# Computed band gap, lattice parameter a, density and formation energy for crystals of space group P3m1 that contain bromine

For 8 crystals of space group P3m1 that contain bromine, the table gives the band gap, lattice parameter a, density and formation energy. These are calculated values, obtained with r2SCAN+rVV10 in the unnamed plane-wave code.

| crystal | band gap (eV) | a (Å) | density (g/cm³) | formation energy (eV/atom) |
|---|---|---|---|---|
| Pb3I5Br | 2.512 | 4.54 | 5.97 | −1.044 |
| Sn3I5Br | 1.866 | 4.45 | 4.98 | −0.826 |
| Ge3I5Br | 1.889 | 4.19 | 4.98 | −0.606 |
| Cd2AsBr | 0.000 | 4.45 | 5.15 | −0.453 |
| SnAsBr | 0.509 | 3.99 | 5.32 | −0.332 |
| SnPBr | 0.866 | 3.87 | 4.73 | −0.300 |
| SnBiBr | 0.000 | 3.71 | 7.54 | −0.221 |
| SnSbBr | 0.000 | 4.29 | 5.50 | −0.221 |

The lattice parameter a spans from 3.71 Å for SnBiBr to 4.54 Å for Pb3I5Br. As a rule, the lattice parameter a is smaller where the formation energy is higher, with some exceptions. The trend does not hold for SnSbBr and SnAsBr. With −0.221 eV/atom against −0.332 eV/atom, SnSbBr has the higher formation energy, and still its lattice parameter a, at 4.29 Å, is larger than that of SnAsBr, at 3.99 Å.